## Maximum shift of a host atom and defect formation energy of point defects in crystals that contain arsenic

Table 1 gives calculated values of maximum shift of a host atom and defect formation energy for 14 point defects in crystals that contain arsenic. The calculations used MACE-MPA-0 and were run in MACE 0.3.16.

| crystal | crystal structure | defect | max. shift of a host atom (Å) | defect formation energy (eV) |
|---|---|---|---|---|
| Al3SbAsP | P3m1 | Al-on-Sb antisite, cell of 24 atoms | 0.107 | 1.466 |
| Ga3As2P | P3m1 | Ga interstitial, cell of 25 atoms | 2.386 | 2.341 |
| Al2GaAs2P | P3m1 | As vacancy (next to 4 Al), cell of 23 atoms | 0.367 | 3.358 |
| Sc2ZrAs2Se2 | Pmmm | Sc-on-Se antisite (next to 2 Sc and 2 Zr), cell of 28 atoms | 0.166 | -1.027 |
| GaAs | NiAs type | As-on-Ga antisite, cell of 36 atoms | 0.054 | 0.278 |
| Bi3As5 | R3m | H interstitial, cell of 33 atoms | 0.409 | 0.624 |
| CdHgAsI | R3m | Hg vacancy, cell of 27 atoms | 0.240 | 0.768 |
| AlGa2As3 | P3m1 | As interstitial, cell of 25 atoms | 0.760 | 2.841 |
| Al4Sb2AsP | R3m | As-on-P antisite, cell of 32 atoms | 0.073 | 0.105 |
| KSnAs | P6_3mc | Li interstitial, cell of 25 atoms | 0.180 | 0.196 |
| AlAs | wurtzite | As interstitial, cell of 37 atoms | 1.312 | 3.362 |
| Ga3In2As4P | R3m | As vacancy (site 4 of 4), cell of 29 atoms | 0.674 | 2.705 |
| Al2AsP | R3m | P-on-As antisite, cell of 52 atoms | 0.072 | -0.351 |
| AlGa3AsP3 | P3m1 | Ga vacancy (next to 3 As and 1 P), cell of 31 atoms | 0.352 | 2.732 |

Across the table, the maximum shift of a host atom is largest for the Ga interstitial in Ga3As2P and smallest for the As-on-Ga antisite in GaAs. The two values are 2.386 Å and 0.054 Å. Crystals with a larger maximum shift of a host atom tend to have a higher defect formation energy. One exception concerns the Ga interstitial in Ga3As2P and the As vacancy in Al2GaAs2P. Of the two, the Ga interstitial in Ga3As2P has the larger maximum shift of a host atom, at 2.386 Å compared with 0.367 Å. Its defect formation energy of 2.341 eV is nevertheless lower than the 3.358 eV found for the As vacancy in Al2GaAs2P. Each defect is taken as neutral. Its energy is defined for atoms exchanged with the pure elements.